This table gives ionisation energy and electron affinity for 6 single layers. The values are not measured. They were calculated with r2SCAN+SOC, using the unnamed code. The crystal structures were relaxed beforehand with a different method, r2SCAN.

```json
[
  {"crystal": "HfTe2I2", "ionisation energy (eV)": 5.3, "electron affinity (eV)": 4.1},
  {"crystal": "ZrTe2I2", "ionisation energy (eV)": 5.4, "electron affinity (eV)": 4.3},
  {"crystal": "ThTe3", "ionisation energy (eV)": 5.6, "electron affinity (eV)": 4.7},
  {"crystal": "Hf2SeS3", "ionisation energy (eV)": 6.3, "electron affinity (eV)": 5.1},
  {"crystal": "Zr2SeS3", "ionisation energy (eV)": 6.4, "electron affinity (eV)": 5.2},
  {"crystal": "Ti2SeS3", "ionisation energy (eV)": 5.7, "electron affinity (eV)": 5.7}
]
```

When the crystals are compared by ionisation energy, those with a higher ionisation energy mostly also have a larger electron affinity. Hf2SeS3 and Ti2SeS3 do not follow this tendency. Hf2SeS3 has the higher ionisation energy (6.3 eV against 5.7 eV), but its electron affinity is smaller (5.1 eV against 5.7 eV). If we take the 3 crystals that contain sulfur, their average electron affinity is 5.3 eV. The remaining crystals average 4.4 eV.